# A table of crystals of three elements with their density, longitudinal speed of sound and mean nearest-neighbour distance

In the table, 14 crystals of three elements appear with their density, longitudinal speed of sound and mean nearest-neighbour distance. Each value was calculated with PBE in VASP.

| crystal | structure | density (g/cm³) | longitudinal speed of sound (km/s) | mean nearest-neighbour distance (Å) |
|---|---|---|---|---|
| GaAlSb2 | R3m | 4.69 | 4.3 | 2.6939 |
| Si7GeC8 | P3m1 | 3.54 | 11.3 | 1.9012 |
| TiInO3 | cubic perovskite | 5.81 | 6.7 | 2.1218 |
| BeHgS2 | R3m | 5.66 | 4.2 | 2.2142 |
| Cd4Se3S | Pm-3m | 6.49 | 4.0 | 2.8428 |
| Ga2SbP | P3m1 | 4.80 | 4.6 | 2.4704 |
| Ti3AuC | Pm-3m | 8.01 | 6.3 | 2.2638 |
| ZnGa2O4 | spinel | 5.89 | 6.8 | 2.0083 |
| GaAlN2 | P-4m2 | 4.62 | 8.5 | 1.9226 |
| Al4AsP3 | Pm | 2.58 | 7.0 | 2.3535 |
| V4CN3 | Pm-3m | 6.08 | 9.4 | 2.0641 |
| CsK3Cl4 | R-3m | 2.31 | 3.4 | 3.2488 |
| B3PN2 | I-4m2 | 3.28 | 13.5 | 1.6793 |
| CoReP | Pnma | 12.81 | 5.7 | 2.2211 |

At one end of the range stood B3PN2, with a longitudinal speed of sound of 13.5 km/s, the highest longitudinal speed of sound in the table. At the other end stood CsK3Cl4, with 3.4 km/s. When the crystals were compared by longitudinal speed of sound and by mean nearest-neighbour distance, a higher longitudinal speed of sound was mostly matched by a smaller mean nearest-neighbour distance. This did not hold for Al4AsP3 and BeHgS2. Although the longitudinal speed of sound was higher for Al4AsP3 (7.0 km/s) than for BeHgS2 (4.2 km/s), the mean nearest-neighbour distance of Al4AsP3 (2.3535 Å) was larger than that of BeHgS2 (2.2142 Å). Taking only the 3 crystals that contain nitrogen, we obtained a mean longitudinal speed of sound of 10.5 km/s, compared with 5.8 km/s for all others.

As is usual for PBE, the volumes were probably slightly too large and the densities slightly too low.